Calculated change in volume per atom, distance to the site's neighbours and substitution energy of silicon-doped crystals

The table lists the change in volume per atom, distance to the site's neighbours and substitution energy of 8 silicon-doped crystals. All values were calculated with PBE in the unnamed code.

<table>
<tr><th>crystal</th><th>crystal structure</th><th>defect</th><th>change in volume (%)</th><th>mean distance to neighbours (Å)</th><th>substitution energy (eV)</th></tr>
<tr><td>SrAuAs</td><td>Cmcm</td><td>Si-doped, +3% biaxial strain in the (10-10) plane, cell of 24 atoms</td><td>-0.98</td><td>2.47</td><td>0.71</td></tr>
<tr><td>YbBiSb</td><td>Amm2</td><td>Si-doped, cell of 36 atoms</td><td>-0.94</td><td>3.44</td><td>0.86</td></tr>
<tr><td>AlIn5As6</td><td>Cm</td><td>Si-doped, cell of 24 atoms</td><td>-0.52</td><td>2.57</td><td>1.58</td></tr>
<tr><td>Ga4In3As2P5</td><td>Cm</td><td>Si-doped, cell of 28 atoms</td><td>-0.34</td><td>2.46</td><td>1.46</td></tr>
<tr><td>Al3GaInAs5</td><td>R3m</td><td>Si-doped, cell of 40 atoms</td><td>0.27</td><td>2.48</td><td>1.69</td></tr>
<tr><td>AlInO3</td><td>P6_3/mmc</td><td>Si-doped, cell of 30 atoms</td><td>0.77</td><td>1.78</td><td>2.59</td></tr>
<tr><td>Rb3As</td><td>P6_3/mmc</td><td>Si-doped, cell of 24 atoms</td><td>1.71</td><td>3.87</td><td>2.47</td></tr>
<tr><td>ZrHfAl4C5</td><td>R3m</td><td>Si-doped, cell of 33 atoms</td><td>3.03</td><td>2.54</td><td>1.58</td></tr>
</table>

Crystals with a higher substitution energy mostly have a larger change in volume per atom as well. An exception is Si-doped AlInO3. Its substitution energy of 2.59 eV is higher than the 1.58 eV of Si-doped ZrHfAl4C5. Its change in volume per atom of 0.77 % is smaller than the 3.03 % of Si-doped ZrHfAl4C5.